Results for point defects in crystals that contain aluminium: distance to the site's neighbours and density of states near the Fermi level

We calculated distance to the site's neighbours and density of states near the Fermi level for 11 point defects in crystals that contain aluminium with r2SCAN in VASP, and the results are collected in the table below.

| crystal | crystal structure | defect | mean distance to neighbours (Å) | DOS within 0.4 eV of the Fermi level (states/eV per atom) |
|---|---|---|---|---|
| NbAl10Mo | R-3 | 10% Zn | 2.7976 | 0.4 |
| Al5Mo | P6_322 | 12.5% Mn | 2.7340 | 0.2 |
| AlMo3C2N2 | P-3m1 | 25% O | 2.2058 | 0.2 |
| Al2PtRu | Heusler | 25% Ga | 2.6122 | 0.3 |
| TiAl | P4/mmm | 25% B | 2.7511 | 0.7 |
| Al2CoRu | R-3m | 6.25% Sn | 2.5959 | 0.4 |
| ZrAlMoN3 | I4mm | 6.67% S | 2.4347 | 0.4 |
| YAl2Ge2 | P-3m1 | Sb-doped, cell of 30 atoms | 2.7237 | 0.3 |
| Al2CoNi4Si3 | Amm2 | 12.5% Ag | 2.6760 | 0.4 |
| AlInCu | Ima2 | 25% Zn | 2.7745 | 0.3 |
| Al | fcc | Ag-doped, cell of 27 atoms | 2.8324 | 0.3 |

We could not find any clear link between density of states near the Fermi level and distance to the site's neighbours in these results. For distance to the site's neighbours, the mean is 2.5430 Å across the 4 crystals that contain molybdenum and 2.7094 Å across the others. Of all the crystals listed, Ag-doped Al has the largest distance to the site's neighbours (2.8324 Å) and AlMo3C2N2 with 25% O the smallest (2.2058 Å).